Ionisation energy and surface energy across a set of films that contain germanium

In this section we turn to 11 films that contain germanium, whose ionisation energy and surface energy were calculated with PBEsol using Quantum ESPRESSO and are set out in the table below.

| crystal | crystal structure | film | ionisation energy (eV) | surface energy (J/m²) |
|---|---|---|---|---|
| ZnGeN2(010) | Pna2_1 | 6.4 Å | 6.0 | 1.8 |
| SiGeO4(010) | Cmmm | 12.3 Å | 7.8 | 1.1 |
| GeSn2C(11-20) | R3m | 5.8 Å | 4.4 | 0.4 |
| Ge2SnSe2S(11-20) | P3m1 | 4.0 Å | 4.9 | 0.2 |
| MgGeO3(0001) | R-3 | 4.6 Å | 5.1 | 1.0 |
| SiGe2Pb(11-20) | P3m1 | 8.3 Å | 4.5 | 0.6 |
| Ge2TeS(010) | Cm | 9.9 Å | 4.7 | 0.4 |
| Ge2SiN4(010) | P2_1/m | 4.5 Å | 6.1 | 2.5 |
| Cu2GeSe3(010) | Cc | 17.6 Å | 4.8 | 0.4 |
| ZrGeTe4(110) | Cmc2_1 | 3.8 Å | 5.0 | 0.5 |
| GeSnO4(001) | P-42_1m | 18.3 Å | 5.9 | 2.3 |

Of the crystals listed, SiGeO4(010) has the highest ionisation energy, 7.8 eV, and GeSn2C(11-20) the lowest, at 4.4 eV. The surface energy broadly follows the ionisation energy, so that crystals whose ionisation energy is higher tend to have a surface energy that is higher too. Compare Ge2SnSe2S(11-20) and SiGe2Pb(11-20). Although the ionisation energy of Ge2SnSe2S(11-20) is higher (4.9 eV against 4.5 eV), its surface energy (0.2 J/m²) is lower than the 0.6 J/m² of SiGe2Pb(11-20). The 3 crystals that contain oxygen have a mean ionisation energy of 6.3 eV, whereas the others average 5.0 eV.